Computed elastic constant C33, Poisson's ratio and elastic constant C44 in crystals of space group I4/mmm

The following 9 crystals of space group I4/mmm are listed with their elastic constant C33, Poisson's ratio and elastic constant C44, as calculated with PBEsol in the program VASP. The mean atomic mass in the table is not a result of the calculations but follows directly from the chemical formula.

```
crystal,mean atomic mass (u),C33 (GPa),Poisson's ratio,C44 (GPa)
Y2Sc3N5,38.3,383.3,0.20,141.3
Al2Os,81.4,353.4,0.20,194.7
YRu2Si2,69.4,242.4,0.28,75.7
Cr2In,72.9,221.8,0.28,95.4
AlAu2,140.3,219.4,0.41,49.6
Mg6HgO7,32.7,190.2,0.28,74.5
LaPd2Ge2,99.4,176.8,0.34,50.0
MgAu2,139.4,175.9,0.42,52.4
Zr3TiH8,27.5,157.7,0.40,29.6
```

On the whole, the crystals whose Poisson's ratio is higher are those whose elastic constant C44 is lower. MgAu2 and Zr3TiH8 go against this tendency. The Poisson's ratio of MgAu2 is higher (0.42 against 0.40), while its elastic constant C44 is higher: 52.4 GPa against 29.6 GPa.